## Point defects in crystals that contain selenium and their gap between filled and empty levels and defect formation energy

The table lists the gap between filled and empty levels and defect formation energy of 11 point defects in crystals that contain selenium, calculated with PBE in GPAW.

```json
[
  {"crystal": "HgCdSe2", "crystal structure": "P3m1", "defect": "Cd-on-Hg antisite, cell of 36 atoms", "gap between filled and empty levels (eV)": 0.000, "defect formation energy (eV)": -0.8},
  {"crystal": "Bi2Sb2Te3Se3", "crystal structure": "–", "defect": "Te-on-Se antisite (next to 3 Bi and 3 Sb), sheet, cell of 20 atoms", "gap between filled and empty levels (eV)": 0.822, "defect formation energy (eV)": 0.3},
  {"crystal": "Na2SeO4", "crystal structure": "Fddd", "defect": "Na interstitial, cell of 29 atoms", "gap between filled and empty levels (eV)": 0.519, "defect formation energy (eV)": 0.4},
  {"crystal": "HfTeSe", "crystal structure": "–", "defect": "Te-on-Se antisite, sheet, cell of 36 atoms", "gap between filled and empty levels (eV)": 0.421, "defect formation energy (eV)": 0.7},
  {"crystal": "Hf3TiSe8", "crystal structure": "–", "defect": "Ti-on-Hf antisite, sheet, cell of 36 atoms", "gap between filled and empty levels (eV)": 0.167, "defect formation energy (eV)": 0.8},
  {"crystal": "InCuSeS", "crystal structure": "R3m", "defect": "Cu interstitial, cell of 29 atoms", "gap between filled and empty levels (eV)": 0.000, "defect formation energy (eV)": 1.3},
  {"crystal": "LiGaSe2", "crystal structure": "R3m", "defect": "Ga-on-Li antisite, cell of 28 atoms", "gap between filled and empty levels (eV)": 0.137, "defect formation energy (eV)": 1.5},
  {"crystal": "Zn3Te2Se", "crystal structure": "Cmc2_1", "defect": "Zn vacancy (site 1 of 3), cell of 23 atoms", "gap between filled and empty levels (eV)": 0.000, "defect formation energy (eV)": 2.3},
  {"crystal": "Zn4TeSe2S", "crystal structure": "P3m1", "defect": "Te vacancy, cell of 31 atoms", "gap between filled and empty levels (eV)": 0.813, "defect formation energy (eV)": 2.5},
  {"crystal": "Cd5HgSe4S2", "crystal structure": "P3m1", "defect": "S vacancy (next to 4 Cd), cell of 35 atoms", "gap between filled and empty levels (eV)": 0.423, "defect formation energy (eV)": 2.6},
  {"crystal": "Zn4TeSeS2", "crystal structure": "Pm", "defect": "Zn vacancy (site 2 of 4), cell of 31 atoms", "gap between filled and empty levels (eV)": 0.000, "defect formation energy (eV)": 2.8}
]
```

No consistent trend connects the defect formation energy with the gap between filled and empty levels in this table. All defects are neutral. Their energies refer to atoms exchanged with the pure elements.